# Computed formation energies across crystals of 5 elements

Calculations with PBEsol in VASP 6.6.1 provided the formation energies of 11 crystals of 5 elements, which are summarized in the table below. Note on the table: the mean atomic mass follows from the formula and is not an output of the calculations.

| crystal | formation energy (eV/atom) | mean atomic mass (u) |
|---|---|---|
| AlGa3In2Sb4As2 (Cm) | -0.111 | 91.9 |
| CoNiCuAgSn4 (P2/m) | -0.115 | 95.5 |
| ZrTi2VSi2Ge2 (Pmmm) | -0.483 | 54.9 |
| La2Zn3Ni2Pd2Ge3 (P-3m1) | -0.527 | 85.2 |
| Ni3PdIr4Si5Ge3 (Pm) | -0.563 | 88.1 |
| Ni2PtIrSi3Ge (Pm) | -0.614 | 82.7 |
| Zr4Nb2SiCN4 (Cm) | -0.949 | 53.9 |
| ScZr2Hf2AlN2 (P3m1) | -1.098 | 79.9 |
| BaSrTiMnO6 (Pmmm) | -2.787 | 42.4 |
| Sr2ScMnO5F (Pmmm) | -2.905 | 37.4 |
| Ba3SrZr2Nb2O12 (I4mm) | -3.163 | 53.0 |

Among these crystals, AlGa3In2Sb4As2 has the highest formation energy (-0.111 eV/atom), while Ba3SrZr2Nb2O12 has the lowest (-3.163 eV/atom). The mean atomic mass and the formation energy tend to rise together: a higher mean atomic mass usually comes with a higher formation energy. Against this trend, Ni3PdIr4Si5Ge3 has a higher mean atomic mass than ZrTi2VSi2Ge2 (88.1 u versus 54.9 u), and still the formation energy of Ni3PdIr4Si5Ge3 is lower: -0.563 eV/atom against -0.483 eV/atom.